## Worked example with crystals of four elements: minimum direct gap, volume per atom and formation energy

The table below lists the minimum direct gap, volume per atom and formation energy of 10 crystals of four elements, all calculated with r2SCAN in VASP.

| crystal | minimum direct gap (eV) | volume per atom (Å³) | formation energy (eV/atom) |
|---|---|---|---|
| AlIn5As4P2 (Pmm2) | 0.68 | 26.5 | -0.4196 |
| Ga6SbAs2P3 (Cm) | 0.77 | 22.4 | -0.4148 |
| LiYTeO (P3m1) | 0.99 | 21.3 | -2.0968 |
| Cs2PtBr3F3 (Fmm2) | 1.87 | 29.0 | -1.8181 |
| Mg4SnSe3S2 (R-3m) | 2.24 | 20.6 | -1.2799 |
| KLaSn2O6 (I-42m) | 2.42 | 13.3 | -2.3799 |
| Rb4ZnHgCl8 (Pm) | 3.52 | 32.2 | -1.7634 |
| Sr2TiSnO6 (I4/m) | 3.52 | 12.6 | -3.0065 |
| Ca2NbBiO6 (Amm2) | 3.59 | 21.1 | -2.6104 |
| ZrHf2TiO8 (P-42m) | 3.89 | 10.7 | -3.7242 |

Next, compare volume per atom and formation energy. In this table, a larger volume per atom usually goes along with a higher formation energy. Not every pair follows it. Compare Rb4ZnHgCl8 and Ga6SbAs2P3: the volume per atom of Rb4ZnHgCl8 is 32.2 Å³, that of Ga6SbAs2P3 is 22.4 Å³, but for the formation energy we find -1.7634 eV/atom for Rb4ZnHgCl8 and -0.4148 eV/atom for Ga6SbAs2P3, so the formation energy of Rb4ZnHgCl8 is lower. Here is another way to group the data. Taking only the 5 crystals that contain oxygen, the mean volume per atom is 15.8 Å³. All the others give 26.1 Å³.